### Results for films that contain lead: work function and density of states near the Fermi level

Each of the 6 films that contain lead in the table was calculated with LDA in GPAW 26.7.0, and the columns give the resulting work function and density of states near the Fermi level. A prior relaxation with PBE provided the crystal structures for these calculations.

```
crystal          crystal structure                     film  work function (eV)  DOS within 0.2 eV of the Fermi level (states/eV per atom)
Fe3Si2Pb(10-10)                  –   7 Å, Pb at the surface               4.516                                                       1.16
Ge2PbC(11-20)                P-6m2                    3.9 Å               4.470                                                       0.55
Pt2Ge3Pb(100)                    –  12 Å, Pb at the surface               4.450                                                       0.53
GePb(110)              zinc blende                    6.8 Å               4.669                                                       0.44
SnPb2Sb3(100)                    –   9 Å, Pb at the surface               4.296                                                       0.40
Au2PbP2(110)                  Cmcm                    9.5 Å               4.700                                                       0.32
```

Across the table, knowing the density of states near the Fermi level of a crystal says little about its work function.